**Crystals that contain zinc compared by formation energy, mean nearest-neighbour distance and band gap**

We calculated the formation energy, mean nearest-neighbour distance and band gap of 15 crystals that contain zinc with LDA. The calculations used SIESTA 5.4.2. The table gives the results.

| crystal | structure | formation energy (eV/atom) | mean nearest-neighbour distance (Å) | band gap (eV) |
|---|---|---|---|---|
| CaZn3Cu2 | Cmmm | -0.206 | 2.5597 | 0.00 |
| HfZn3 | Cu3Au type | -0.207 | 2.7561 | 0.00 |
| ZnCN2 | R-3m | -0.228 | 1.4701 | 1.91 |
| ZnHgTeSe | R3m | -0.233 | 2.5816 | 0.00 |
| RbZn2AsSe | I-4m2 | -0.322 | 2.5496 | 0.00 |
| Zn2Cd4Te3S3 | C2 | -0.466 | 2.4918 | 0.66 |
| Zn5Hg2TeS6 | R3m | -0.588 | 2.3702 | 0.00 |
| Zn2AlAgS4 | I-42m | -0.858 | 2.2987 | 1.99 |
| Mg3Zn2S5 | I4/mmm | -1.265 | 2.5316 | 0.62 |
| Zn2GeSnO6 | C2/m | -1.838 | 1.9082 | 1.58 |
| ZnAgF3 | cubic perovskite | -1.952 | 2.1200 | 1.48 |
| ZnAgF3 | Pnma | -1.968 | 2.0691 | 1.31 |
| ZnSiO3 | C2/m | -2.469 | 1.7546 | 3.21 |
| Mg3ZnO4 | P-6m2 | -2.721 | 1.9944 | 2.52 |
| ZnAl2O4 | spinel | -3.171 | 1.9049 | 4.38 |

A trend links the two properties. When the formation energy is higher, the band gap is usually smaller. Compare ZnCN2 with Mg3Zn2S5. The formation energy of ZnCN2 is higher, at -0.228 eV/atom against -1.265 eV/atom. But its band gap is larger, at 1.91 eV against 0.62 eV. Likewise, Zn2AlAgS4 has a higher formation energy than ZnAgF3 (Pnma) (-0.858 eV/atom vs. -1.968 eV/atom) but a larger band gap (1.99 eV vs. 1.31 eV). On average, the formation energy is -2.550 eV/atom for the 4 crystals that contain oxygen. For the rest, it is -0.754 eV/atom. The formation energy is highest for CaZn3Cu2, at -0.206 eV/atom, and lowest for ZnAl2O4, at -3.171 eV/atom.

Whether every crystal here can be made is not settled by these calculations. Some are hypothetical.